Band gaps across crystals of space group P4/mmm that contain arsenic

We calculate the band gaps of 8 crystals of space group P4/mmm that contain arsenic with LDA in Elk 10.4.9 and collect the values in the table below. The structures come from a prior relaxation with PBEsol. We obtain the mean atomic mass from the formula, not from the calculations.

```
crystal	band gap (eV)	mean atomic mass (u)
Sr2AsF	0.00	67
ZnSiAs2	0.00	61
CsMg4As2P	1.21	51
KMg4As2P	1.07	40
RbMg4As2P	1.17	45
NaMg4As2P	0.65	38
Li5TiAs2N	0.00	27
Li5HfAs2N	0.00	42
```

Along NaMg4As2P 0.65 eV, KMg4As2P 1.07 eV, RbMg4As2P 1.17 eV, CsMg4As2P 1.21 eV, one element descends its group and the band gap rises step by step. The mean atomic mass and the band gap show no clear relation in this table. Crystals that contain phosphorus (4 of them) reach a mean band gap of 1.02 eV, against 0.00 eV for the rest. Band gaps calculated with LDA are usually smaller than measured ones.